Calculated values of band gap, volume per atom and effective electron mass follow for 10 crystals that contain magnesium. Method: PBEsol. Program: the unnamed code. Unlike the other columns, mean atomic mass follows from the formula alone.

| crystal | band gap (eV) | mean atomic mass (u) | volume per atom (Å³) | electron mass (mₑ) |
|---|---|---|---|---|
| MgGa2GeN4 (I-4) | 1.94 | 36.6 | 11.5 | 0.186 |
| Mg2Zn3Se5 (R3m) | 1.50 | 64.0 | 23.8 | 0.124 |
| MgTa2SiO8 (P2) | 3.36 | 45.2 | 10.1 | 1.654 |
| MgHfO3 (P4mm) | 2.04 | 50.2 | 13.6 | 0.397 |
| Mg2Cd2TeSeS2 (Cmm2) | 1.21 | 68.0 | 26.8 | 0.162 |
| Mg4Zn3CdTe8 (R3m) | 1.27 | 89.2 | 31.4 | 0.110 |
| MgCd3Se4 (P-43m) | 0.98 | 84.7 | 27.6 | 0.095 |
| MgGa2SnN4 (Pm) | 0.88 | 42.3 | 12.6 | 0.128 |
| MgZnC2N4 (P2/m) | 1.92 | 21.2 | 10.7 | 0.596 |
| Mg6ZnO7 (R-3m) | 3.48 | 23.1 | 9.4 | 0.415 |

The smallest volume per atom is that of Mg6ZnO7, 9.4 Å³. The largest is that of Mg4Zn3CdTe8, 31.4 Å³. The tendency is for the mean atomic mass to be higher in crystals whose volume per atom is larger.

Not every pair follows the tendency. MgGa2GeN4 has a larger volume per atom than MgTa2SiO8 (11.5 Å³ and 10.1 Å³), but its mean atomic mass is lower (36.6 u and 45.2 u). Among the crystals, the 3 that contain cadmium average 28.6 Å³ in volume per atom. The others average 13.1 Å³.